For 15 point defects in crystals that contain nitrogen I calculated the change in volume per atom and distance to the site's neighbours with MACE-MPA-0+D3(BJ), running the calculations in MACE 0.3.16. The results are in the table that follows.

```
crystal,crystal structure,defect,change in volume (%),mean distance to neighbours (Å)
Sc2Al3In2N7,R3m,16.7% Si,-2.12,1.98
Si2GeN4,Pm,"Al-doped, cell of 28 atoms",-0.06,1.81
Sc2InN3,P-3m1,"O-doped, cell of 24 atoms",0.00,2.33
Sc3InN4,C2/m,8.33% Zr,0.36,2.24
Al5InN6,P3m1,5.56% C,0.51,1.93
Ge3N4,P31c,"C-doped, cell of 28 atoms",0.86,1.86
Sc3In2N5,C2/m,10% C,1.27,2.27
Si2Ge3SnN8,Pm,"Bi-doped, cell of 28 atoms",1.53,2.25
ScAl2Ga3N6,P3m1,"In-doped, cell of 36 atoms",1.76,2.14
Ga5InN6,P3m1,"Hg-doped, cell of 36 atoms",2.25,2.25
GaInN2,R-3m,"Pb-doped, cell of 28 atoms",2.35,2.44
GaAlN2,P3m1,11.1% Cd,2.52,2.20
AlGa2N3,P3m1,16.7% Sn,2.58,2.08
YAl3N4,P3m1,"S-doped, cell of 32 atoms",3.55,2.27
BN,zinc blende,6.25% Zn,5.03,1.83
```

As far as this table goes, the change in volume per atom does not follow the distance to the site's neighbours in any recognisable way. A similar distance to the site's neighbours does not guarantee a similar change in volume per atom. Al-doped Si2GeN4 has 1.81 Å and BN with 6.25% Zn has 1.83 Å, but their changes in volume per atom are −0.06 % and 5.03 %. Averaged over the 5 crystals that contain scandium, the change in volume per atom is 0.25 %, compared with 2.11 % for the remaining crystals.